Using GPAW at the PBEsol level, we obtain the density, mean nearest-neighbour distance and formation energy of 13 crystals that contain lead, listed in the table. We take the mean atomic mass directly from the formula, not from the calculations.

```
crystal	density (g/cm³)	mean nearest-neighbour distance (Å)	formation energy (eV/atom)	mean atomic mass (u)
PbSnS2 (P4/mmm)	6.6	2.909	-0.51	97.5
MgHgPb2As4 (I-4)	6.7	2.644	0.02	117.4
Ge5Pb2C (P3m1)	6.9	2.423	0.64	98.7
ZrTiSnPbO6 (Pmm2)	6.9	2.013	-2.44	56.1
SrAl2PbO6 (R32)	6.9	1.984	-2.36	44.5
SnPb5S6 (C2/m)	7.4	2.905	-0.54	112.3
Fe2SnPbO6 (R3)	7.5	2.015	-1.30	53.4
SnPb2Se2S (Immm)	7.5	2.949	-0.50	120.5
Pb2SeS (P4/nmm)	8.1	2.951	-0.53	131.4
Pb6TeSe2S3 (C2/m)	8.1	2.976	-0.50	135.4
TaPb2AsO6 (Amm2)	8.7	1.957	-1.71	76.6
GePb4C3 (Amm2)	9.1	2.349	1.29	117.2
Zr3HfPb8 (Cm)	11.9	3.060	-0.10	175.8
```

Crystals with a higher mean atomic mass mostly have a larger mean nearest-neighbour distance as well. A case that does not fit is the comparison of GePb4C3 (mean atomic mass 117.2 u, mean nearest-neighbour distance 2.349 Å) with PbSnS2 (mean atomic mass 97.5 u, mean nearest-neighbour distance 2.909 Å), where the higher mean atomic mass is accompanied by a smaller mean nearest-neighbour distance. Zr3HfPb8 has the largest mean nearest-neighbour distance in the table (3.060 Å), and TaPb2AsO6 has the smallest mean nearest-neighbour distance (1.957 Å).